A table of density of states near the Fermi level and surface energy for films with (110) faces that contain aluminium

Using FLEUR with PBEsol, I calculated the density of states near the Fermi level and surface energy of 9 films with (110) faces that contain aluminium, and these are the values.

<table>
<tr><th>crystal</th><th>crystal structure</th><th>film</th><th>DOS within 0.2 eV of the Fermi level (states/eV per atom)</th><th>surface energy (J/m²)</th></tr>
<tr><td>TiAlRu2(110)</td><td>P4/mmm</td><td>10.7 Å</td><td>0.67</td><td>2.66</td></tr>
<tr><td>AlRu(110)</td><td>CsCl type</td><td>6.3 Å</td><td>0.91</td><td>2.53</td></tr>
<tr><td>TaAl(110)</td><td>P4/mmm</td><td>11.9 Å</td><td>0.55</td><td>2.28</td></tr>
<tr><td>Al2GaCo3(110)</td><td>P4/mmm</td><td>8.0 Å</td><td>0.76</td><td>2.20</td></tr>
<tr><td>Al2NiRu(110)</td><td>P4/mmm</td><td>6.3 Å</td><td>0.49</td><td>2.19</td></tr>
<tr><td>Ta2AlGa(110)</td><td>Pmmm</td><td>11.6 Å</td><td>0.53</td><td>1.87</td></tr>
<tr><td>ScAl(110)</td><td>CsCl type</td><td>11.8 Å</td><td>0.58</td><td>1.47</td></tr>
<tr><td>Al(110)</td><td>fcc</td><td>9.9 Å</td><td>0.51</td><td>1.18</td></tr>
<tr><td>AlPt(110)</td><td>CsCl type</td><td>13.0 Å</td><td>0.35</td><td>1.18</td></tr>
</table>

At the top of the range in density of states near the Fermi level is AlRu(110) with 0.91 states/eV per atom, at the bottom AlPt(110) with 0.35 states/eV per atom. As a tendency, I see a higher density of states near the Fermi level in the crystals whose surface energy is higher.

Al2NiRu(110) and ScAl(110) go against this. Al2NiRu(110) has the higher surface energy of the two (2.19 J/m² against 1.47 J/m²), but its density of states near the Fermi level of 0.49 states/eV per atom is lower than the 0.58 states/eV per atom of ScAl(110). Al2GaCo3(110) and Al2NiRu(110) are almost equal in surface energy, at 2.20 J/m² and 2.19 J/m². Their densities of states near the Fermi level, 0.76 states/eV per atom and 0.49 states/eV per atom, are clearly apart. Averaged over the 3 crystals that contain ruthenium, the density of states near the Fermi level is 0.69 states/eV per atom, against 0.55 states/eV per atom for the rest.